Comparing minimum direct gap and lattice parameter a across crystals of space group P3m1 that contain antimony

The minimum direct gap and lattice parameter a shown below were not measured but calculated, with PBE+D3 in CP2K, for 7 crystals of space group P3m1 that contain antimony.

| crystal | minimum direct gap (eV) | a (Å) |
|---|---|---|
| B3SbAsP | 1.470 | 3.45 |
| Al3SbAsP | 0.638 | 4.09 |
| Al4SbAs3 | 0.573 | 4.11 |
| Al2SbAs | 0.313 | 4.20 |
| Al2GaSb3 | 0.483 | 4.38 |
| Al2InSb3 | 0.582 | 4.48 |
| InAlSb2 | 0.294 | 4.51 |

In most cases, the crystal with the larger minimum direct gap of a pair is also the one whose lattice parameter a is smaller, so one property tends to fall as the other rises. We should not expect the rule to hold for every pair. For Al2InSb3 and Al2SbAs, the minimum direct gap values are 0.582 eV and 0.313 eV, so Al2InSb3 has the larger one, but the lattice parameter a values are 4.48 Å and 4.20 Å, and the lattice parameter a of Al2InSb3 is larger. Reading down the column, we find that the lattice parameter a is largest for InAlSb2, at 4.51 Å, and smallest for B3SbAsP, at 3.45 Å.